**Density, formation energy and mean nearest-neighbour distance of crystals of three elements**

We look at 14 crystals of three elements. The table gives their density, formation energy and mean nearest-neighbour distance. The values were calculated in SIESTA with revPBE.

```
crystal	structure	density (g/cm³)	formation energy (eV/atom)	mean nearest-neighbour distance (Å)
Al3NiAg	P3m1	5.079	-0.2633	2.51
Ni4Si3Ge	Pm	6.355	-0.3902	2.32
CoNiSi	P6_3/mmc	7.346	-0.4123	2.33
Ni7RuSi4	P-3m1	7.476	-0.4550	2.36
NiIrSi	P6_3/mmc	12.355	-0.4572	2.43
Ru4Si3Ge	R3	8.408	-0.5034	2.43
NbCr3N4	P4/mmm	6.491	-0.6756	2.09
Ta2WN3	R32	15.002	-0.8476	2.23
ZnFeO2	C2/m	6.166	-1.1648	2.14
Sc3InN4	R-3m	5.232	-1.4050	2.28
ZrHfN2	P-6m2	10.175	-1.7691	2.29
VMoO5	I4mm	3.179	-1.9219	1.83
Sr3V2O7	I4/mmm	5.130	-2.7557	2.12
Hf3TiO8	I-42m	8.685	-3.3426	1.99
```

Al3NiAg has the highest formation energy in the table, -0.2633 eV/atom. The lowest formation energy belongs to Hf3TiO8, with -3.3426 eV/atom. There is a trend. A larger mean nearest-neighbour distance tends to go with a higher formation energy.

Compare ZrHfN2 and NbCr3N4. The mean nearest-neighbour distance is larger for ZrHfN2, 2.29 Å against 2.09 Å. Still, the formation energy of ZrHfN2 is lower, -1.7691 eV/atom against -0.6756 eV/atom. The mean formation energy is -2.2963 eV/atom for the 4 crystals that contain oxygen. For the others it is -0.7179 eV/atom. A similar mean nearest-neighbour distance does not mean a similar formation energy. ZnFeO2 and Sr3V2O7 show this. Their mean nearest-neighbour distance values are 2.14 Å and 2.12 Å. Their formation energy values are -1.1648 eV/atom and -2.7557 eV/atom. revPBE usually gives volumes slightly larger than measured. So its densities are slightly too low.